The table lists the Poisson's ratio, shear modulus and mean nearest-neighbour distance of 18 crystals that contain scandium, calculated with SevenNet-0 in SevenNet.

| crystal | Poisson's ratio | shear modulus (GPa) | mean nearest-neighbour distance (Å) |
|---|---|---|---|
| ScGaO3 (C2/m) | 0.3116 | 59.44 | 1.9070 |
| ScAlO3 (R3c) | 0.2808 | 94.50 | 1.9255 |
| Sc2Al3GaIn2O12 (R3) | 0.2971 | 78.42 | 1.9498 |
| LuScTa2O8 (P2) | 0.3275 | 60.47 | 1.9773 |
| Sc2Sn2O7 (C2/m) | 0.3506 | 36.69 | 1.9913 |
| YSc2InO6 (Cm) | 0.3896 | 30.40 | 2.0905 |
| ScIn3O6 (R32) | 0.3379 | 56.63 | 2.1307 |
| Sc2AlGa2N5 (R3m) | 0.3095 | 93.91 | 2.1445 |
| ScHgF4 (R-3m) | 0.4252 | 11.39 | 2.2032 |
| YSc2InN4 (C2/m) | 0.2797 | 87.32 | 2.2849 |
| La2YScO6 (P-3m1) | 0.4167 | 18.82 | 2.3024 |
| Cs2ScInF6 (Fm-3m) | 0.3537 | 11.62 | 2.3688 |
| ScAlGaInS6 (Cm) | 0.3380 | 21.21 | 2.3869 |
| ScPd3 (Cu3Au type) | 0.3720 | 39.95 | 2.8387 |
| ScAl (CsCl type) | 0.4249 | 13.76 | 2.9297 |
| ScTe (NiAs type) | 0.3355 | 23.81 | 2.9485 |
| ScGeSbTe4 (Cmme) | 0.2794 | 20.18 | 2.9630 |
| ScAg (CsCl type) | 0.4168 | 13.35 | 2.9839 |

Values of the shear modulus lie between 11.39 GPa, for ScHgF4, and 94.50 GPa, for ScAlO3. The shear modulus mostly decreases as the Poisson's ratio increases. LuScTa2O8 departs from this trend. Its Poisson's ratio is higher than that of ScGeSbTe4 (0.3275 against 0.2794), yet its shear modulus is higher (60.47 GPa against 20.18 GPa). A second exception is found for La2YScO6 and Cs2ScInF6. La2YScO6 has the higher Poisson's ratio of the two (0.4167 against 0.3537), yet its shear modulus is higher than that of Cs2ScInF6 (18.82 GPa against 11.62 GPa). Although their Poisson's ratio is almost equal, at 0.3379 for ScIn3O6 and 0.3380 for ScAlGaInS6, the two differ clearly in shear modulus: 56.63 GPa against 21.21 GPa.